Shortest interatomic distance and density of crystals that contain iron

For this exercise we computed the shortest interatomic distance and density of 14 crystals that contain iron with r2SCAN, using the unnamed code, and collected the results in the following table.

```
crystal             shortest distance (Å)  density (g/cm³)
FeSi (P2_13)                         2.26             6.41
FeNi3 (Cu3Au type)                   2.48             8.87
FeGe (P6/mmm)                        2.50             7.21
FeS2 (Pnnm)                          2.22             4.93
FeS2 (Pa-3)                          2.15             5.05
FeGe2 (I4/mcm)                       2.46             7.74
Fe2Si (P-3m1)                        2.35             7.28
FePt (P4/mmm)                        2.68            14.97
FeO (rock salt)                      2.13             6.15
FeBr3 (ReO3 type)                    2.55             3.71
Mg2FeH6 (Fm-3m)                      1.54             2.85
FeAs (CsCl type)                     2.63             7.71
FeGe (rock salt)                     2.51             6.74
BaMg2FeH8 (P-3m1)                    1.56             3.37
```

As a rule, though not without exceptions, the crystals whose density is higher are also those whose shortest interatomic distance is larger. You can see an exception in Fe2Si and FeBr3: Fe2Si has the higher density of the two, 7.28 g/cm³ compared with 3.71 g/cm³, and still its shortest interatomic distance (2.35 Å) is smaller than that of FeBr3 (2.55 Å). The shortest interatomic distance is largest for FePt, at 2.68 Å, and smallest for Mg2FeH6, at 1.54 Å.